**Crystals of space group R3: calculated net spin moment per atom, mean nearest-neighbour distance and degree of spin polarisation near the Fermi level**

Here I collect 8 crystals of space group R3 and give their net spin moment per atom, mean nearest-neighbour distance and degree of spin polarisation near the Fermi level, each calculated with PBEsol using VASP.

| crystal | net moment per atom (μB) | mean nearest-neighbour distance (Å) | degree of spin polarisation (%) |
|---|---|---|---|
| Cu2SiGeO6 | 0.200 | 1.8480 | 100 |
| Cu2SiSnO6 | 0.200 | 1.8768 | 100 |
| Cu2SiPbO6 | 0.200 | 1.8918 | 97 |
| ScTi2FeO6 | 0.300 | 1.9546 | 99 |
| TiMn2BiO6 | 0.100 | 1.9831 | 100 |
| Mn3InO6 | 1.200 | 1.9853 | 91 |
| LaInNi2O6 | 0.071 | 1.9860 | 15 |
| Sc2TiInO6 | 0.096 | 2.0369 | 66 |

Crystals with a larger mean nearest-neighbour distance mostly have a lower degree of spin polarisation near the Fermi level. The tendency does not hold for TiMn2BiO6 and Cu2SiPbO6. The mean nearest-neighbour distance of TiMn2BiO6 is 1.9831 Å and that of Cu2SiPbO6 is 1.8918 Å, but the degree of spin polarisation near the Fermi level of TiMn2BiO6, 100 %, is higher than the 97 % of Cu2SiPbO6. The largest mean nearest-neighbour distance in the table belongs to Sc2TiInO6, at 2.0369 Å, and the smallest to Cu2SiGeO6, at 1.8480 Å. The series Cu2SiGeO6 1.8480 Å, Cu2SiSnO6 1.8768 Å, Cu2SiPbO6 1.8918 Å differs in a single element, taken from successive rows of one group, and the mean nearest-neighbour distance grows from each member to the next.